### Calculated linear thermal expansion coefficient at 300 K, minimum direct gap and basal-plane lattice thermal conductivity at 300 K for crystals that contain gallium

The table below lists the linear thermal expansion coefficient at 300 K, minimum direct gap and basal-plane lattice thermal conductivity at 300 K of 12 crystals that contain gallium, all calculated with PBEsol in VASP 6.6.1.

| crystal | structure | linear thermal expansion at 300 K (×10⁻⁶/K) | minimum direct gap (eV) | basal-plane lattice thermal conductivity at 300 K (W/(m K)) |
|---|---|---|---|---|
| GaAlN2 | P4/mmm | 9.0 | 2.20 | 26.66 |
| Ga4AsP3 | P-4m2 | 5.3 | 1.37 | 44.39 |
| GaIn2AsP2 | I-4m2 | 5.0 | 0.38 | 21.41 |
| GaAl3N4 | P-4m2 | 3.3 | 3.24 | 139.12 |
| Al2GaInN4 | P-42m | 3.5 | 1.89 | 91.10 |
| GaAgO2 | R-3m | 8.6 | 1.84 | 19.49 |
| GaAlP2 | I-42d | 3.5 | 1.47 | 40.14 |
| AlGa2InAs4 | I-42m | 5.0 | 0.47 | 18.66 |
| AlGa2InP4 | I-42m | 4.0 | 1.48 | 36.66 |
| AlGa2N3 | I-4m2 | 3.6 | 2.41 | 130.49 |
| GaAlN2 | I-42d | 3.3 | 2.85 | 88.26 |
| Al3GaSb4 | I-42m | 4.0 | 0.94 | 32.02 |

In most cases, the crystal with the higher basal-plane lattice thermal conductivity at 300 K has the smaller linear thermal expansion coefficient at 300 K. GaAlN2 (P4/mmm) and AlGa2InAs4 go against this. The basal-plane lattice thermal conductivity at 300 K is higher for GaAlN2 (P4/mmm) (26.66 W/(m K)) than for AlGa2InAs4 (18.66 W/(m K)), whereas the linear thermal expansion coefficient at 300 K of GaAlN2 (P4/mmm), 9.0 ×10⁻⁶/K, is larger than that of AlGa2InAs4, 5.0 ×10⁻⁶/K. A second exception is Ga4AsP3 compared with Al3GaSb4: the basal-plane lattice thermal conductivity at 300 K of Ga4AsP3 is higher (44.39 W/(m K) against 32.02 W/(m K)), yet its linear thermal expansion coefficient at 300 K is larger (5.3 ×10⁻⁶/K against 4.0 ×10⁻⁶/K). Split the table into the 9 crystals that contain aluminium and the rest. The mean linear thermal expansion coefficient at 300 K is 4.4 ×10⁻⁶/K in the first group and 6.3 ×10⁻⁶/K in the second. Whether all of these crystals can be made is not something these calculations can show, and some of them exist only on paper.